Calculated formation energy and mean nearest-neighbour distance for crystals of space group Cm

We report the formation energy and mean nearest-neighbour distance of 14 crystals of space group Cm. All values were computed with PET-OMat-S in UPET 0.3.1.

| crystal | formation energy (eV/atom) | mean nearest-neighbour distance (Å) |
|---|---|---|
| Si7GeSnC3 | 0.291 | 2.06 |
| Mn2TeS | -0.268 | 2.52 |
| YSc3InN5 | -1.449 | 2.26 |
| Ag2As2Se3S3 | 0.012 | 2.40 |
| HfTiV2Si8 | -0.407 | 2.49 |
| Ge2Sb2Te4Se | -0.096 | 2.79 |
| Nb3WC2 | -0.409 | 2.17 |
| YScAl3N5 | -1.345 | 2.07 |
| Ba4Zn2Bi2AsP | -0.786 | 2.94 |
| CdZnS2 | -0.720 | 2.42 |
| Zn3Cd3Te5Se | -0.466 | 2.68 |
| Al5GaP5N | -0.575 | 2.23 |
| Ti3W3C5 | -0.520 | 2.08 |
| Al5In3P8 | -0.468 | 2.41 |

Knowing the formation energy of a crystal here does not indicate its mean nearest-neighbour distance in any clear way.